## Calculated density and mean nearest-neighbour distance for crystals that contain nitrogen

Below are 10 crystals that contain nitrogen. Their density and mean nearest-neighbour distance come from calculations with r2SCAN, run in the unnamed plane-wave code.

```
crystal      structure  density (g/cm³)  mean nearest-neighbour distance (Å)
Ca6AuSiN2        Fm-3m             3.71                                2.597
MgHf4ZnI2N6     I4/mmm             9.04                                2.281
InAlN2          P4/mmm             6.57                                2.205
ZrHfTiN3          Imm2             8.93                                2.205
ZrMo3N4          P-3m1             8.61                                2.184
NbVN2             Pmm2             7.33                                2.129
SiGe2PbN4          I-4             6.70                                1.955
Al5InPN5          P3m1             3.87                                1.926
WPN               P3m1            10.29                                1.837
Sr2H3NO6         P-62m             3.57                                1.336
```

The density does not follow the mean nearest-neighbour distance in any obvious way. Neither one rises or falls with the other across the table.